Computed mean nearest-neighbour distances for crystals of space group R3m

Calculations with PBEsol in VASP supply the mean nearest-neighbour distances of 9 crystals of space group R3m, which the following table sets side by side. One column, the mean atomic mass, stands apart: the formula determines it, not the calculations.

| crystal | mean atomic mass (u) | mean nearest-neighbour distance (Å) |
|---|---|---|
| Li2Mn3CoO8 | 26 | 1.88 |
| Hf2TiNbN4 | 69 | 2.18 |
| Zn4PbS5 | 63 | 2.36 |
| Mg4Cd4Se3S5 | 59 | 2.50 |
| CuBiSe2 | 108 | 2.52 |
| AlIn3BiAs3 | 101 | 2.63 |
| GaAgTe2 | 108 | 2.64 |
| V2Ir9W | 168 | 2.66 |
| BaAg4SbP | 103 | 2.76 |

BaAg4SbP has the largest mean nearest-neighbour distance in the table, 2.76 Å, while Li2Mn3CoO8 has the smallest, 1.88 Å. Where the mean atomic mass is higher, the mean nearest-neighbour distance tends to be larger too. Compare Hf2TiNbN4 with Mg4Cd4Se3S5. The mean atomic mass is higher for Hf2TiNbN4, 69 u against 59 u, and still the mean nearest-neighbour distance of Hf2TiNbN4 is smaller: 2.18 Å against 2.50 Å.